# Computed band gaps, crystals of space group P-4m2 that contain selenium

The data set covers 15 crystals of space group P-4m2 that contain selenium. Their band gaps are computed values, from PBE calculations run in FLEUR. Structures were taken as relaxed with PBEsol prior to the calculations reported here. Mean atomic masses are included for reference and are derived from the formulae, not from the calculations.

| crystal | mean atomic mass (u) | band gap (eV) |
|---|---|---|
| Hg2SeS | 128 | 0.000 |
| Hf2SiGeSe2 | 103 | 0.000 |
| Hg6SeS5 | 120 | 0.000 |
| InAgSe2 | 95 | 0.000 |
| Hg2TeSe | 152 | 0.000 |
| Hg4Te3Se | 158 | 0.000 |
| Cd2TeSe | 108 | 0.517 |
| Cd2SeS | 84 | 0.814 |
| Cd6SeS5 | 76 | 0.995 |
| Zn2TeSe | 84 | 1.021 |
| Zn2SeS | 60 | 1.692 |
| Be2TeSe | 56 | 1.840 |
| Be4Te3Se | 62 | 1.864 |
| MgZnSe2 | 62 | 1.874 |
| Ca4Te3Se | 78 | 2.401 |

Sorting the table by band gap shows that the mean atomic mass is mostly lower where the band gap is larger, though not in every case. The trend does not hold for Ca4Te3Se and Zn2SeS. Although Ca4Te3Se has the larger band gap of the two (2.401 eV versus 1.692 eV), its mean atomic mass of 78 u is higher than that of Zn2SeS (60 u). For Zn2TeSe 1.021 eV, Cd2TeSe 0.517 eV, Hg2TeSe 0.000 eV, the band gap decreases without interruption as the changing element moves down its group. Splitting the table, the 4 crystals that contain mercury average 0.000 eV in band gap, and the remainder 1.183 eV.